Computed band gap and mean nearest-neighbour distance of sheets that contain germanium

Below are 10 sheets that contain germanium with their band gap and mean nearest-neighbour distance. Each value was calculated in CP2K with optB88-vdW.

| crystal | band gap (eV) | mean nearest-neighbour distance (Å) |
|---|---|---|
| GeSnBi4Te8 | 0.227 | 3.071 |
| GeBiSbTe4 | 0.371 | 3.046 |
| GeBi2Te2Se2 | 0.000 | 2.980 |
| Tl2GePbTe2 | 0.000 | 2.877 |
| GeSnBi4Se8 | 0.000 | 2.867 |
| GeSb2Te2S2 | 0.355 | 2.843 |
| GeSnBi4S8 | 0.000 | 2.737 |
| GeSe | 2.382 | 2.584 |
| GeSnS4 | 0.936 | 2.495 |
| Pt3Ge5Se5S3 | 0.000 | 2.489 |

The band gap does not follow the mean nearest-neighbour distance in any clear way in these data.